Crystals that contain iridium, calculated formation energy and maximum atomic spin moment

We ran PBE+U calculations in VASP for 11 crystals that contain iridium. The table shows the resulting formation energy and maximum atomic spin moment. The mean atomic mass is not a calculated result. It follows from the formula.

| crystal | formation energy (eV/atom) | max. spin moment of an atom (μB) | mean atomic mass (u) |
|---|---|---|---|
| Mg2FeIrO6 (P2_1/c) | -2.014 | 4.2 | 39.27 |
| Na3Ni2IrO6 (C2/m) | -1.523 | 1.7 | 39.55 |
| Ca3MnIrO6 (R-3c) | -2.520 | 4.5 | 42.13 |
| Ca3CoIrO6 (C2/c) | -2.379 | 2.6 | 42.49 |
| LiCrIrO4 (P4_322) | -1.666 | 2.7 | 45.02 |
| LiMnIrO4 (Imma) | -1.740 | 4.0 | 45.44 |
| Sr3VIr2O9 (P6_3/mmc) | -2.297 | 0.4 | 56.15 |
| GdIr4C4 (P4_2/n) | 0.324 | 6.9 | 108.24 |
| EuIr2B2 (Fddd) | -0.639 | 6.7 | 111.60 |
| EuIrGe (Pnma) | -0.561 | 6.7 | 138.94 |
| Gd3Au2Ir7 (R-3m) | -0.535 | 6.9 | 184.27 |

The 7 crystals that contain oxygen have a mean maximum atomic spin moment of 2.9 μB. The others average 6.8 μB. Crystals with a higher formation energy mostly have a larger maximum atomic spin moment as well. Compare Na3Ni2IrO6 (formation energy -1.523 eV/atom, maximum atomic spin moment 1.7 μB) with Ca3MnIrO6 (formation energy -2.520 eV/atom, maximum atomic spin moment 4.5 μB). Here the crystal with the higher formation energy has the smaller maximum atomic spin moment.